Change in volume per atom, density of states near the Fermi level and distance to the site's neighbours across point defects in crystals that contain tungsten

Below you'll find change in volume per atom, density of states near the Fermi level and distance to the site's neighbours for 8 point defects in crystals that contain tungsten. These are calculated values (PBE, run in VASP 6.6.1).

| crystal | crystal structure | defect | change in volume (%) | DOS within 0.4 eV of the Fermi level (states/eV per atom) | mean distance to neighbours (Å) |
|---|---|---|---|---|---|
| TiAl4W | Amm2 | 25% Hf | 1.557 | 0.557 | 2.87 |
| TiWSi2 | P-6m2 | 5.56% Ga | 0.284 | 0.527 | 2.80 |
| ZrHfW4 | F-43m | Cr-doped, cell of 24 atoms | -1.180 | 0.504 | 2.64 |
| WSiC2 | P6_3mc | 12.5% Bi | 3.703 | 0.366 | 2.29 |
| NbWCN | P3m1 | 11.1% Ti | -0.436 | 0.439 | 2.26 |
| VWN2 | P-6m2 | 12.5% O | 0.805 | 0.545 | 2.19 |
| WSiGe2O8 | Immm | 6.25% N | -0.057 | 0.214 | 1.89 |
| WB2 | P6_3/mmc | P-doped, cell of 48 atoms | 1.846 | 0.300 | 1.86 |

The distance to the site's neighbours ranges from 1.86 Å for P-doped WB2 up to 2.87 Å for TiAl4W with 25% Hf. As a rule, a larger distance to the site's neighbours goes along with a higher density of states near the Fermi level in this table, though it doesn't hold for every pair. A case that breaks the pattern is Cr-doped ZrHfW4. Its distance to the site's neighbours is larger than that of VWN2 with 12.5% O (2.64 Å vs. 2.19 Å), and still its density of states near the Fermi level is lower, 0.504 states/eV per atom against 0.545 states/eV per atom for VWN2 with 12.5% O.